**Formation energy, degree of spin polarisation near the Fermi level and Fermi velocity of crystals that contain cobalt**

Calculated data: formation energy, degree of spin polarisation near the Fermi level and Fermi velocity of 14 crystals that contain cobalt. Method: PBEsol. Program: unnamed code.

```
crystal            formation energy (eV/atom)  degree of spin polarisation (%)  mean Fermi velocity (×10⁵ m/s)
TaAlCo2 (Heusler)                     -0.4763                               17                           2.928
MnCoRuSi (F-43m)                      -0.4144                               98                           1.766
CrCoRuSi (F-43m)                      -0.3263                               99                           1.978
Co2SiGe (P4/mmm)                      -0.2762                               52                           2.770
GaFeCo2 (Heusler)                     -0.2405                               52                           5.897
MnCoPtGe (F-43m)                      -0.1720                               54                           2.608
FeCoNiPt (Pmmm)                       -0.1302                               40                           3.667
CrFeCoGe (F-43m)                      -0.1113                               98                           1.406
Co2NiSn (P4/mmm)                       0.0065                               77                           1.516
FeCoNi (I4mm)                          0.0067                               64                           2.653
FeCo2Ni (Pmmm)                         0.0281                               67                           2.587
FeCoNi (P3m1)                          0.0371                               62                           2.453
CoNiPd2 (Pmm2)                         0.0495                               72                           2.966
CoRu (CsCl type)                       0.3579                               52                           3.194
```

In this table, formation energy and Fermi velocity show no clear relation.

The calculations say nothing about whether all these crystals can be made. Several are hypothetical.